### Calculated mean nearest-neighbour distance, elastic constant C44 and bulk modulus of crystals of space group R-3

Calculations with PET-OMat-S, run in UPET, provide the mean nearest-neighbour distance, elastic constant C44 and bulk modulus of the 10 crystals of space group R-3 listed below. Unlike the other columns, the mean atomic mass is determined by the formula alone and was not calculated.

| crystal | mean nearest-neighbour distance (Å) | mean atomic mass (u) | C44 (GPa) | bulk modulus (GPa) |
|---|---|---|---|---|
| MnFeC2O6 | 1.4796 | 23.08 | 37.9 | 100.6 |
| ZnFeC2O6 | 1.4705 | 24.12 | 36.4 | 108.2 |
| ZnNiC2O6 | 1.4624 | 24.41 | 44.1 | 121.1 |
| Li2TaPO6 | 1.8022 | 32.18 | 152.2 | 180.8 |
| TaAl10Co | 2.7055 | 42.48 | 58.8 | 101.5 |
| La2ScFeO6 | 2.0898 | 47.46 | 47.3 | 133.8 |
| Li2IrWO6 | 1.9593 | 48.59 | 115.7 | 153.4 |
| LaFe2BiO6 | 2.0666 | 55.56 | 37.8 | 120.0 |
| Zr3CN | 2.2811 | 59.94 | 97.0 | 176.9 |
| Mn3RuSe8 | 2.4113 | 74.80 | 136.7 | 150.5 |

As a rule, those crystals whose elastic constant C44 is higher also have a bulk modulus that is higher. Not every crystal fits. MnFeC2O6 has a higher elastic constant C44 than ZnFeC2O6 (37.9 GPa against 36.4 GPa), but a lower bulk modulus (100.6 GPa against 108.2 GPa). Splitting the table into the 4 crystals that contain iron and the remainder gives mean bulk moduli of 115.7 GPa and 147.4 GPa, respectively. The bulk modulus is highest for Li2TaPO6, with 180.8 GPa, and lowest for MnFeC2O6, with 100.6 GPa.